### Table of change in volume per atom and distance to the site's neighbours, point defects in crystals that contain aluminium

Below are 9 point defects in crystals that contain aluminium. For each, change in volume per atom and distance to the site's neighbours were calculated with r2SCAN, using VASP.

| crystal | crystal structure | defect | change in volume (%) | mean distance to neighbours (Å) |
|---|---|---|---|---|
| AlGa3Sb4 | R3m | Pb-doped, cell of 32 atoms | 2.6 | 2.9044 |
| AlRu | CsCl type | 6.25% Gd | 3.5 | 2.8143 |
| Al3Ga2InSb6 | P3m1 | Mg-doped, cell of 36 atoms | 0.7 | 2.7784 |
| Al5SbAs2P2 | R3m | Sn-doped, cell of 30 atoms | 1.9 | 2.6621 |
| Ti4AlN3 | P6_3/mmc | 16.7% As | 7.8 | 2.6579 |
| Al2In2AsN3 | Pm | Te-doped, cell of 32 atoms | 2.5 | 2.6368 |
| AlGaIn2As4 | R3m | 25% Ge | −1.5 | 2.4821 |
| Al7Sb2P5 | R3m | Ru-doped, cell of 42 atoms | −0.8 | 2.3337 |
| ScAlGaN3 | P3m1 | Ti-doped, cell of 24 atoms | −1.5 | 2.1489 |

Where the change in volume per atom is larger, the distance to the site's neighbours is mostly larger too. Ti4AlN3 with 16.7% As does not follow this. Its change in volume per atom is larger than that of Pb-doped AlGa3Sb4, 7.8 % against 2.6 %. Yet its distance to the site's neighbours is smaller: 2.6579 Å against 2.9044 Å. A further exception follows. Te-doped Al2In2AsN3 has a larger change in volume per atom than Mg-doped Al3Ga2InSb6 (2.5 % against 0.7 %). Its distance to the site's neighbours is smaller (2.6368 Å against 2.7784 Å). Split the table by whether the crystals contain gallium. The 4 that do have a mean change in volume per atom of 0.1 %. The others have a mean of 3.0 %.